## Crystals that contain gold and their calculated net spin moment per atom and density of states near the Fermi level

For 6 crystals that contain gold, I calculated the net spin moment per atom and density of states near the Fermi level with LDA (VWN), using FLEUR MaX-R8.1. The values are collected below. Before these calculations, the structures were relaxed with a different method, LDA.

| crystal | structure | net moment per atom (μB) | DOS within 0.2 eV of the Fermi level (states/eV per atom) |
|---|---|---|---|
| Mn2AuPd | Heusler | 2.0 | 0.694 |
| Mn2CoAuO4 | Pmmm | 1.1 | 0.413 |
| TiMn2AuO4 | Pmmm | 1.2 | 0.229 |
| NiAu2Pt | P-6m2 | 0.1 | 0.976 |
| VMn2AuO4 | Pmmm | 1.3 | 0.512 |
| Mn2NiAuO4 | Pmmm | 1.1 | 0.499 |

I see no clear relation between the density of states near the Fermi level and the net spin moment per atom in this table. The highest density of states near the Fermi level in the table belongs to NiAu2Pt (0.976 states/eV per atom), and the lowest to TiMn2AuO4 (0.229 states/eV per atom).